Formation energy, volume per atom and band gap of crystals of space group P3m1

Using SIESTA 5.4.2 and RPBE, we calculated the formation energy, volume per atom and band gap of 8 crystals of space group P3m1, and the table that follows lists them for each crystal.

```
crystal	formation energy (eV/atom)	volume per atom (Å³)	band gap (eV)
Al3SbAsP	-0.40	25.282	0.6
Al2SbP	-0.33	25.893	0.2
MgGeN2	-0.31	12.915	0.0
Ga3SbAsP	-0.28	26.046	0.0
MgSnN2	-0.19	15.154	0.0
ZnGeN2	0.02	12.469	0.0
MgSiN2	-0.76	11.409	1.3
Na3Li3Sb2	-0.49	26.195	0.9
```

There is a general tendency in the table for the formation energy to decrease as the band gap increases.